### Computed values of maximum atomic spin moment and gap between filled and empty levels for point defects in crystals that contain magnesium

I used the unnamed code with HSEsol to calculate the maximum atomic spin moment and gap between filled and empty levels of 8 point defects in crystals that contain magnesium. The table collects the results. The structures used here were relaxed beforehand with r2SCAN.

```
crystal    crystal structure                                      defect  max. spin moment of an atom (μB)  gap between filled and empty levels (eV)
MgNiO3                   R-3            H interstitial, cell of 41 atoms                               0.9                                       2.5
MgZnO2                Pmc2_1                Mg vacancy, cell of 31 atoms                               0.5                                       0.5
MgZn7O8                 Amm2  Zn vacancy (site 2 of 4), cell of 31 atoms                               0.4                                       0.2
Mg2HfGeO6                 R3  Mg vacancy (site 2 of 2), cell of 39 atoms                               0.4                                       0.4
MgZn3F8                 Immm  Zn vacancy (site 1 of 2), cell of 35 atoms                               0.4                                       0.0
K2MgZnF6               Fm-3m                                      25% Tl                               0.2                                       1.3
NaMgBO3                 C2/c                  Pb-doped, cell of 36 atoms                               0.2                                       1.4
MgH2                  rutile                 H vacancy, cell of 47 atoms                               0.0                                       1.2
```

Of the crystals listed, the H interstitial in MgNiO3 has the largest gap between filled and empty levels (2.5 eV) and the Zn vacancy in MgZn3F8 the smallest gap between filled and empty levels (0.0 eV). Sorting the crystals by gap between filled and empty levels does not bring their maximum atomic spin moment into any recognisable order. Averaged over the 4 crystals that contain zinc, the gap between filled and empty levels is 0.5 eV. For the rest it is 1.4 eV.